## Calculated outward shift of the neighbours and maximum shift of a host atom of germanium vacancies

Unnamed-code calculations with PBEsol give the outward shift of the neighbours and maximum shift of a host atom listed here for 8 germanium vacancies.

```
crystal    crystal structure                                      defect  mean outward shift of neighbours (Å)  max. shift of a host atom (Å)
Si3Ge3N8                  C2  Ge vacancy (site 2 of 2), cell of 27 atoms                                 0.069                           0.15
SiGe4SnN8                I-4                Ge vacancy, cell of 27 atoms                                 0.055                           0.30
Zr2V2SiGe               P4mm                Ge vacancy, cell of 23 atoms                                -0.029                           0.04
NiRuSiGe                P2_1                Ge vacancy, cell of 31 atoms                                -0.055                           0.20
Ta2SiGe                 Pmm2                Ge vacancy, cell of 31 atoms                                -0.063                           0.10
SiGe6Sn                  R3m  Ge vacancy (site 6 of 6), cell of 31 atoms                                -0.259                           0.68
Ge3Sn                 Pmn2_1  Ge vacancy (site 5 of 6), cell of 31 atoms                                -0.379                           0.50
Ge7Sn                 Pmn2_1  Ge vacancy (site 1 of 7), cell of 31 atoms                                -0.471                           1.72
```

The maximum shift of a host atom and the outward shift of the neighbours tend to move in opposite directions: a larger maximum shift of a host atom mostly comes with a smaller outward shift of the neighbours. Compare the Ge vacancy in SiGe4SnN8 and the Ge vacancy in Ta2SiGe: the maximum shift of a host atom is larger for the Ge vacancy in SiGe4SnN8 (0.30 Å, against 0.10 Å), but the outward shift of the neighbours is larger (0.055 Å, against -0.063 Å).

The Ge vacancy in Si3Ge3N8 and the Ge vacancy in Zr2V2SiGe likewise go against the tendency. The maximum shift of a host atom of the Ge vacancy in Si3Ge3N8 is larger (0.15 Å against 0.04 Å), and still its outward shift of the neighbours is larger (0.069 Å against -0.029 Å). Of all crystals here, the Ge vacancy in Si3Ge3N8 has the largest outward shift of the neighbours and the Ge vacancy in Ge7Sn the smallest. Among the 4 crystals that contain tin, the mean outward shift of the neighbours is -0.264 Å. Among the others it is -0.019 Å.